For 8 crystals of three elements we calculated the electronic permittivity and mean nearest-neighbour distance with r2SCAN, using the unnamed plane-wave code. The results are collected in the table below.

| crystal | structure | electronic relative permittivity | mean nearest-neighbour distance (Å) |
|---|---|---|---|
| AlAgO2 | P3m1 | 5.018 | 1.9750 |
| BaTiO3 | R-3 | 4.523 | 2.0475 |
| B2AsN | Cm | 7.788 | 1.7192 |
| Ag2BrCl | P-4m2 | 3.763 | 2.6235 |
| ScSbO3 | R3m | 4.362 | 2.0093 |
| LaCO | C2/m | 4.338 | 2.0183 |
| SrCa3O4 | Pm-3m | 3.528 | 2.4507 |
| ZnGeN2 | P2_1/c | 5.364 | 1.8881 |

The table shows an inverse tendency between mean nearest-neighbour distance and electronic permittivity. A larger mean nearest-neighbour distance mostly comes with a lower electronic permittivity. When BaTiO3 and ScSbO3 are compared, the tendency is reversed: BaTiO3 has the larger mean nearest-neighbour distance, 2.0475 Å against 2.0093 Å, yet its electronic permittivity is higher, 4.523 against 4.362.